This section reports the maximum gap near the Fermi level and distance to the site's neighbours of 7 point defects in crystals that contain selenium. The values were computed at the PBE+D3(BJ) level using VASP.

\begin{tabular}{lrrrr}
\hline
crystal & crystal structure & defect & max. gap near the Fermi level (eV) & mean distance to neighbours (Å) \\
\hline
WSeS & Cm & 25\% As & 0.66 & 2.555 \\
Mo2TeSe3 & P3m1 & P-doped, cell of 24 atoms & 0.51 & 2.401 \\
BiSb3Te3Se3 & P1 & Cd-doped, cell of 30 atoms & 0.45 & 3.003 \\
HfSe2 & CdI2 type & N-doped, −1.5\% biaxial strain in the (0001) plane, cell of 27 atoms & 0.41 & 2.039 \\
WMoSe4 & P-6m2 & P-doped, cell of 24 atoms & 0.40 & 2.411 \\
Sb2TeSe2 & R-3m & 7.14\% Mg & 0.40 & 2.877 \\
W4Se7S & P3m1 & As-doped, cell of 36 atoms & 0.40 & 2.538 \\
\hline
\end{tabular}

The maximum gap near the Fermi level does not follow the distance to the site's neighbours in any evident way. With distances to the site's neighbours of 2.401 Å and 2.411 Å, P-doped Mo2TeSe3 and P-doped WMoSe4 are close in distance to the site's neighbours. In maximum gap near the Fermi level they are far apart, at 0.51 eV and 0.40 eV. The distance to the site's neighbours ranges from 2.039 Å for N-doped HfSe2 to 3.003 Å for Cd-doped BiSb3Te3Se3.